# Computed mean nearest-neighbour distance, transverse speed of sound and elastic constant C44 for crystals of space group P-6m2 that contain nitrogen

Below are calculated values for 8 crystals of space group P-6m2 that contain nitrogen. The table gives the mean nearest-neighbour distance, transverse speed of sound and elastic constant C44, computed with r2SCAN in the unnamed plane-wave code.

| crystal | mean nearest-neighbour distance (Å) | transverse speed of sound (km/s) | C44 (GPa) |
|---|---|---|---|
| TaMoN2 | 2.203 | 4.0 | 153.0 |
| Zr2TaNbN4 | 2.227 | 4.3 | 139.4 |
| HfNb2VN4 | 2.170 | 4.4 | 153.0 |
| VWN2 | 2.117 | 4.5 | 199.1 |
| Zr2TiNbN4 | 2.205 | 4.6 | 104.1 |
| NbMo3N4 | 2.169 | 5.1 | 242.8 |
| TiNbN2 | 2.177 | 5.2 | 135.4 |
| CrMoCN | 2.066 | 5.6 | 260.7 |

- The largest mean nearest-neighbour distance belongs to Zr2TaNbN4, at 2.227 Å. The smallest belongs to CrMoCN, at 2.066 Å.
- Crystals with a higher elastic constant C44 mostly have a smaller mean nearest-neighbour distance.
- Compare TaMoN2 with TiNbN2. The elastic constant C44 is 153.0 GPa for TaMoN2 and 135.4 GPa for TiNbN2. The mean nearest-neighbour distance is 2.203 Å for TaMoN2 and 2.177 Å for TiNbN2, so it is larger for the crystal with the higher elastic constant C44.